For 15 crystals of space group P6_3mc, we calculated the density and formation energy with PET-OMat-S, using UPET 0.3.1, and gathered the results in the table.

```
crystal   density (g/cm³)  formation energy (eV/atom)
Sc2BN3                3.3                       -1.00
YAuGe                 9.4                       -0.85
ZnS                   4.0                       -0.82
LuAuGe               12.1                       -0.78
Al4As3P               3.3                       -0.51
ZrC                   5.6                       -0.40
LiZnSb                5.2                       -0.37
ZnSnTe2               4.9                       -0.27
HfCuSn               10.7                       -0.26
GaIn2As3              5.2                       -0.24
SrCaMg4               2.1                       -0.10
MnInCu4               8.3                        0.05
VSiC2                 3.8                        0.08
TaBC2                 8.3                        0.54
Ge3C                  5.4                        0.55
```

Of all the crystals here, LuAuGe has the highest density (12.1 g/cm³) and SrCaMg4 the lowest (2.1 g/cm³). Sorting the crystals by formation energy does not bring any clear order to their densities. Among the 3 crystals that contain germanium, the mean density is 9.0 g/cm³. The remaining crystals average 5.4 g/cm³.